LDA calculations in FLEUR MaX-R8.1 gave the band gaps listed here for 14 crystals of space group I-42d. Before these calculations, the structures were relaxed using HSE06. Unlike the other columns, the mean atomic mass is fixed by the formula.

```
crystal  mean atomic mass (u)  band gap (eV)
AlAgS2                  49.74          1.733
AlAgSe2                 73.20          0.988
ZnGeSb2                 95.38          0.000
GaAuS2                  82.70          0.000
InCuTe2                108.39          0.000
MgPbP2                  73.36          0.336
AlAuSe2                 95.47          0.000
GaCuS2                  49.35          0.699
LiGaS2                  35.20          2.828
AlCuSe2                 62.12          0.865
ZnGeP2                  49.99          1.113
CdGeP2                  61.75          0.622
ZnGeAs2                 71.96          0.000
MgGeAs2                 61.69          0.560
```

In most pairs of crystals, the one with the larger band gap has the lower mean atomic mass. Compare AlAgSe2 and MgGeAs2: the band gap is 0.988 eV against 0.560 eV, so larger for AlAgSe2, but the mean atomic mass of AlAgSe2, 73.20 u, is higher than the 61.69 u of MgGeAs2. For the 4 crystals that contain sulfur, the band gap averages 1.315 eV. For the others it averages 0.448 eV. LDA usually gives band gaps smaller than those measured.